Calculated values of mean nearest-neighbour distance and surface energy for films that contain bismuth

Here we gather the calculated mean nearest-neighbour distance and surface energy of 15 films that contain bismuth. Every value was obtained with PET-OMat-S using UPET 0.3.1.

| crystal | crystal structure | film | mean nearest-neighbour distance (Å) | surface energy (J/m²) |
|---|---|---|---|---|
| BiS2(001) | C2/m | 22.0 Å | 2.4329 | 0.097 |
| Bi2SeO2(101) | I4/mmm | 11.1 Å | 2.3774 | 0.366 |
| ZnBi2O6(001) | P4_2/mnm | 19.9 Å | 2.1055 | 1.490 |
| CuBiS2(100) | Pnma | 15.4 Å | 2.3965 | 0.321 |
| InBiSbAs(11-20) | R3m | 6.2 Å | 2.8664 | 0.282 |
| InBiTe2(11-20) | R-3m | 9.0 Å | 3.0349 | 0.196 |
| YBi(001) | rock salt | 12.5 Å | 3.1257 | 0.471 |
| MgNiBi(110) | half-Heusler | 6.7 Å | 2.6242 | 0.798 |
| AgBiAsI(11-20) | P3m1 | 6.4 Å | 2.7582 | 0.263 |
| Mg3Bi2(11-20) | P-3m1 | 4.7 Å | 2.9213 | 0.311 |
| Ba2InBi(010) | Amm2 | 8.0 Å | 3.3464 | 0.450 |
| NaBi(110) | P4/mmm | 12.0 Å | 3.3659 | 0.270 |
| ScBi(001) | rock salt | 11.9 Å | 2.9803 | 0.457 |
| ZrCoBi(110) | half-Heusler | 8.8 Å | 2.5458 | 1.355 |
| SrZrBi2(11-20) | R-3m | 4.3 Å | 3.0458 | 0.471 |

Comparing the surface energy with the mean nearest-neighbour distance across the table, we find no consistent pattern connecting them. The surface energy ranges from 0.097 J/m² for BiS2(001) up to 1.490 J/m² for ZnBi2O6(001), so these two crystals mark the lowest and the highest surface energy in the table.